For 11 crystals that contain nickel, the density, formation energy and mean nearest-neighbour distance given below were calculated with PBEsol, using VASP.

| crystal | structure | density (g/cm³) | formation energy (eV/atom) | mean nearest-neighbour distance (Å) |
|---|---|---|---|---|
| CoNi7SiGe7 | Cm | 8.1 | -0.3979 | 2.31 |
| NiSi | C2/c | 6.4 | -0.4192 | 2.34 |
| NiPt3Si4 | P2_1/m | 11.1 | -0.6968 | 2.36 |
| Mn3Co2Ni7 | Pmmm | 9.0 | -0.0396 | 2.46 |
| Al4Ni3Rh | Im-3m | 6.6 | -0.7490 | 2.51 |
| V13Ni3 | P4/mmm | 7.0 | -0.0705 | 2.52 |
| AlNiRu2 | Heusler | 9.5 | -0.1543 | 2.54 |
| Ni3Pb2 | R-3m | 12.1 | 0.0691 | 2.60 |
| Hf2Ni | antifluorite | 12.0 | -0.0080 | 2.65 |
| In5Ni4Cu | P4/m | 9.5 | -0.1014 | 2.67 |
| Ni3Au3Sn2 | P-6m2 | 13.3 | -0.0301 | 2.69 |

Where the density is higher, the formation energy is mostly higher too. Contrary to this tendency, the formation energy of NiPt3Si4 (-0.6968 eV/atom) is lower than that of V13Ni3 (-0.0705 eV/atom), even though the density of NiPt3Si4 (11.1 g/cm³) is higher than that of V13Ni3 (7.0 g/cm³).